Computed net spin moment per atom, mean nearest-neighbour distance and work function for a set of films with (110) faces

The net spin moment per atom, mean nearest-neighbour distance and work function given here for 8 films with (110) faces were obtained by calculation, with PBE as the method and VASP as the code.

```
crystal       crystal structure                    film  net moment per atom (μB)  mean nearest-neighbour distance (Å)  work function (eV)
TiAlFe2(110)                  –  8 Å, Ti at the surface                       0.3                                2.492               4.810
CoCu2(110)             fluorite                   5.9 Å                       0.6                                2.364               4.599
Ni(110)                     fcc                   8.7 Å                       0.7                                2.420               4.552
AlFe(110)             CsCl type                   8.1 Å                       0.7                                2.504               4.568
Fe2Ru5(110)                   –  9 Å, Fe at the surface                       0.9                                2.551               4.059
Co(110)                     fcc                  10.0 Å                       1.7                                2.403               4.372
Fe2NiPt(110)               Pmmm                   8.6 Å                       1.7                                2.509               4.953
Fe2CoNi(110)               Pmmm                   6.2 Å                       2.0                                2.417               4.816
```

Looking at the net spin moment per atom column, Fe2CoNi(110) stands at the top with 2.0 μB, whereas TiAlFe2(110), at 0.3 μB, has the smallest net spin moment per atom of the table. Within this set of crystals, the work function does not depend on the net spin moment per atom in any evident manner. Averaged over the 3 crystals that contain nickel, the net spin moment per atom is 1.5 μB. For the rest of the table the mean is 0.8 μB.